Calculated density of states near the Fermi level, maximum shift of a host atom and outward shift of the neighbours of point defects in crystals that contain germanium

We report the density of states near the Fermi level, maximum shift of a host atom and outward shift of the neighbours of 8 point defects in crystals that contain germanium. Every value results from a calculation with PBE in GPAW.

```
crystal	crystal structure	defect	DOS within 0.4 eV of the Fermi level (states/eV per atom)	max. shift of a host atom (Å)	mean outward shift of neighbours (Å)
Ge3Sn	P-4m2	Ge-on-Sn antisite, cell of 32 atoms	0.1	0.1	-0.13
Si3GeSn2	P3m1	Si-on-Ge antisite, cell of 24 atoms	0.1	0.0	-0.04
WSiGe	Fmm2	Si-on-Ge antisite (next to 1 Ge, 4 Si and 5 W), cell of 27 atoms	0.2	0.0	-0.03
NiRuGe4	R-3m	Ni vacancy, cell of 23 atoms	0.5	0.1	0.00
Si2Ge3Sn	P3m1	Ge-on-Si antisite (site 2 of 2), cell of 24 atoms	0.1	0.0	0.04
Ge3C	P3m1	Ge-on-C antisite (site 1 of 2), cell of 32 atoms	0.1	0.5	0.26
Si5Ge2C3	Cm	Si-on-C antisite (site 1 of 3), cell of 30 atoms	0.1	0.4	0.30
Si2GeC	P3m1	Si vacancy (site 1 of 6), cell of 35 atoms	0.2	0.5	0.48
```

The maximum shift of a host atom and the outward shift of the neighbours follow a common trend: where the maximum shift of a host atom is larger, the outward shift of the neighbours is usually larger too. Compared with the Ge-on-Si antisite in Si2Ge3Sn, the Ge-on-Sn antisite in Ge3Sn has a larger maximum shift of a host atom (0.1 Å against 0.0 Å), yet a smaller outward shift of the neighbours (-0.13 Å against 0.04 Å), contrary to the trend.

Averaged over the 3 crystals that contain carbon, the outward shift of the neighbours is 0.35 Å. The other crystals give a mean of -0.03 Å. Of all entries, the Si vacancy in Si2GeC shows the largest outward shift of the neighbours, at 0.48 Å, while the Ge-on-Sn antisite in Ge3Sn shows the smallest outward shift of the neighbours, at -0.13 Å.